**Calculated mean nearest-neighbour distance, maximum zone-centre phonon frequency without LO shift and density of crystals that contain tellurium**

The table below gives the mean nearest-neighbour distance, maximum zone-centre phonon frequency without LO shift and density of 6 crystals that contain tellurium, as calculated with BLYP+D3(BJ) in SIESTA.

\begin{tabular}{lrrr}
\hline
crystal & mean nearest-neighbour distance (Å) & max. phonon at Γ, no LO shift (cm⁻¹) & density (g/cm³) \\
\hline
HgTe (zinc blende) & 2.813 & 139.1 & 7.954 \\
In2TeSe (P-6m2) & 2.776 & 214.2 & 5.611 \\
Cd3TeSeS (Imm2) & 2.641 & 262.9 & 5.407 \\
Zn3TeSeS (Imm2) & 2.455 & 294.9 & 5.064 \\
Mg2ZnCdTe4 (P3m1) & 2.733 & 291.9 & 4.754 \\
Mg3TeSeS (Imm2) & 2.544 & 346.0 & 3.254 \\
\hline
\end{tabular}

The maximum zone-centre phonon frequency without LO shift ranges from 139.1 cm⁻¹ for HgTe to 346.0 cm⁻¹ for Mg3TeSeS. A tendency can be seen for the maximum zone-centre phonon frequency without LO shift to be lower where the density is higher. An exception is seen with Zn3TeSeS and Mg2ZnCdTe4: Zn3TeSeS has the higher density (5.064 g/cm³ against 4.754 g/cm³), yet its maximum zone-centre phonon frequency without LO shift (294.9 cm⁻¹) is higher than that of Mg2ZnCdTe4 (291.9 cm⁻¹). The 3 crystals that contain sulfur have a mean maximum zone-centre phonon frequency without LO shift of 301.3 cm⁻¹, and the others one of 215.1 cm⁻¹.